## Worked example on films with (11-20) faces: density of states near the Fermi level and work function

In the table, 9 films with (11-20) faces appear with their density of states near the Fermi level and work function. Each value was calculated with rev-vdW-DF2 in VASP. Before these calculations, the crystal structures had been relaxed with PBEsol.

```
crystal            crystal structure                     film  DOS within 0.2 eV of the Fermi level (states/eV per atom)  work function (eV)
MoP(11-20)                   WC type                    8.0 Å                                                        0.9                4.77
Cr2Mo5B14(11-20)                   –  11 Å, Cr at the surface                                                        0.5                5.74
ThHg2(11-20)                       –   7 Å, Hg at the surface                                                        1.0                4.32
Li2Mg4CoAu(11-20)               R-3m                   11.3 Å                                                        0.6                3.99
NbN(11-20)                   WC type                    7.3 Å                                                        0.6                4.33
MoB2(11-20)                        –  11 Å, Mo at the surface                                                        0.5                5.47
WN(11-20)                    WC type                    8.5 Å                                                        0.5                4.74
Th3In4Hg2(11-20)                   –   7 Å, In at the surface                                                        1.1                4.16
W2Mo5B14(11-20)                    –   11 Å, W at the surface                                                        0.5                5.47
```

On the whole, the density of states near the Fermi level was lower where the work function was larger. Comparing ThHg2(11-20) with Li2Mg4CoAu(11-20) gave a counterexample. The work function of ThHg2(11-20), 4.32 eV, was larger than that of Li2Mg4CoAu(11-20), 3.99 eV, whereas its density of states near the Fermi level, 1.0 states/eV per atom, was higher than the 0.6 states/eV per atom found for Li2Mg4CoAu(11-20). Nearly equal work functions did not mean similar densities of states near the Fermi level: ThHg2(11-20) and NbN(11-20), at 4.32 eV and 4.33 eV, had densities of states near the Fermi level of 1.0 states/eV per atom and 0.6 states/eV per atom.